The table below holds calculated values of volume per atom and density for 9 crystals of three elements. All of them come from PBE runs in GPAW 26.7.0.

```
crystal   structure  volume per atom (Å³)  density (g/cm³)
Ta5NbC6       P-3m1                11.219             13.2
SiGe3Sn2       P3m1                27.207              4.9
SiGeSn2        C2/m                28.524              4.9
SiGe5P8          Pm                23.835              3.2
LiTaO3          R-3                11.596              6.8
Mg10AlBi         C2                22.934              2.9
HfWN2           P-6                11.693             13.9
HfTa5N6       P-6m2                10.893             14.8
Nb4AsP3          P1                16.385              6.8
```

In most pairs of crystals, the one with the larger volume per atom has the lower density. SiGeSn2 breaks the pattern relative to Mg10AlBi. Its volume per atom is larger (28.524 Å³ against 22.934 Å³), and still its density is higher (4.9 g/cm³ against 2.9 g/cm³). Why is SiGeSn2 denser despite its larger volume per atom? Its atoms weigh 84.5 u on average, while those of Mg10AlBi weigh 39.9 u, and this higher mass outweighs the larger volume. Of all entries, SiGeSn2 reaches the largest volume per atom (28.524 Å³), while HfTa5N6 stays at the smallest (10.893 Å³). Crystals that contain germanium (3 of them) reach a mean volume per atom of 26.522 Å³, against 14.120 Å³ for the rest. LiTaO3 and HfWN2 match closely in volume per atom, 11.596 Å³ against 11.693 Å³, but not in density, 6.8 g/cm³ against 13.9 g/cm³.